### Minimum direct gaps in crystals that contain oxygen

This table gives calculated minimum direct gaps of 18 crystals that contain oxygen. The calculations were done with PBEsol0 in the unnamed plane-wave code. Before these calculations, the structures were relaxed with r2SCAN. The mean atomic mass is not a calculated result. It follows from the chemical formula.

```json
[
  {"crystal": "Ba3In2S3O3 (Imm2)", "mean atomic mass (u)": 71.44, "minimum direct gap (eV)": 2.56},
  {"crystal": "VInO4 (Cmmm)", "mean atomic mass (u)": 38.29, "minimum direct gap (eV)": 2.73},
  {"crystal": "Ca4P2O (I4/mmm)", "mean atomic mass (u)": 34.04, "minimum direct gap (eV)": 2.95},
  {"crystal": "SnPbO3 (Cmcm)", "mean atomic mass (u)": 74.78, "minimum direct gap (eV)": 3.95},
  {"crystal": "HfTi2Pb3O9 (Cmmm)", "mean atomic mass (u)": 69.32, "minimum direct gap (eV)": 4.01},
  {"crystal": "SrTiO3 (I4/mcm)", "mean atomic mass (u)": 36.70, "minimum direct gap (eV)": 4.07},
  {"crystal": "LuNbO4 (P-4m2)", "mean atomic mass (u)": 55.31, "minimum direct gap (eV)": 4.14},
  {"crystal": "Ba2ZrTiO6 (P4/mmm)", "mean atomic mass (u)": 50.97, "minimum direct gap (eV)": 4.15},
  {"crystal": "ScNbO4 (P-4m2)", "mean atomic mass (u)": 33.64, "minimum direct gap (eV)": 4.25},
  {"crystal": "NbAlO4 (P-4m2)", "mean atomic mass (u)": 30.65, "minimum direct gap (eV)": 4.34},
  {"crystal": "WPb3BrClO5 (Cmcm)", "mean atomic mass (u)": 90.98, "minimum direct gap (eV)": 4.40},
  {"crystal": "BaO2 (I4/mmm)", "mean atomic mass (u)": 56.44, "minimum direct gap (eV)": 4.44},
  {"crystal": "ZrTiO4 (Pmmn)", "mean atomic mass (u)": 33.85, "minimum direct gap (eV)": 4.50},
  {"crystal": "ScBiO4 (I-4)", "mean atomic mass (u)": 52.99, "minimum direct gap (eV)": 4.75},
  {"crystal": "TaInO4 (Cmmm)", "mean atomic mass (u)": 59.96, "minimum direct gap (eV)": 4.82},
  {"crystal": "La5LuO9 (Cm)", "mean atomic mass (u)": 67.57, "minimum direct gap (eV)": 6.11},
  {"crystal": "ScSbO4 (I-4)", "mean atomic mass (u)": 38.45, "minimum direct gap (eV)": 6.25},
  {"crystal": "ScAsO4 (I-4)", "mean atomic mass (u)": 30.65, "minimum direct gap (eV)": 7.30}
]
```

At 7.30 eV, the minimum direct gap of ScAsO4 is the largest in the table. At 2.56 eV, that of Ba3In2S3O3 is the smallest. The table shows no clear relation between mean atomic mass and minimum direct gap.

Some of these crystals exist only on paper. Calculations like these cannot tell whether each of them can be made.